## Calculated mean nearest-neighbour distance and density for crystals that contain lithium

This page collects calculated mean nearest-neighbour distance and density for 10 crystals that contain lithium. The calculations used LDA in the unnamed code.

```
crystal    structure  mean nearest-neighbour distance (Å)  density (g/cm³)
NaLiTa2O6         R3                                1.967            7.417
LiAlO2      P6_3/mmc                                1.775            2.894
LiTi2O4       spinel                                1.961            3.928
LiHf2         I4/mmm                                2.964           10.339
LiAuSb      P4_2/mmc                                2.738            8.584
LiTa2AgO6        R32                                2.004            8.620
Li8TiO6       P6_3cm                                1.869            2.463
Li2Au         I4/mcm                                2.631            6.991
Li2FeNiO4      I-4m2                                1.892            5.175
Li2BiSbO6       P4/m                                2.051            6.263
```

The highest density in the table belongs to LiHf2, at 10.339 g/cm³. The lowest belongs to Li8TiO6, at 2.463 g/cm³. On the whole, the mean nearest-neighbour distance is larger in crystals whose density is higher. Compare NaLiTa2O6 (density 7.417 g/cm³, mean nearest-neighbour distance 1.967 Å) with Li2BiSbO6 (density 6.263 g/cm³, mean nearest-neighbour distance 2.051 Å). Here the crystal with the higher density has the smaller mean nearest-neighbour distance. 7 crystals in the table contain oxygen. Their mean density is 5.251 g/cm³, compared with 8.638 g/cm³ for the remaining ones.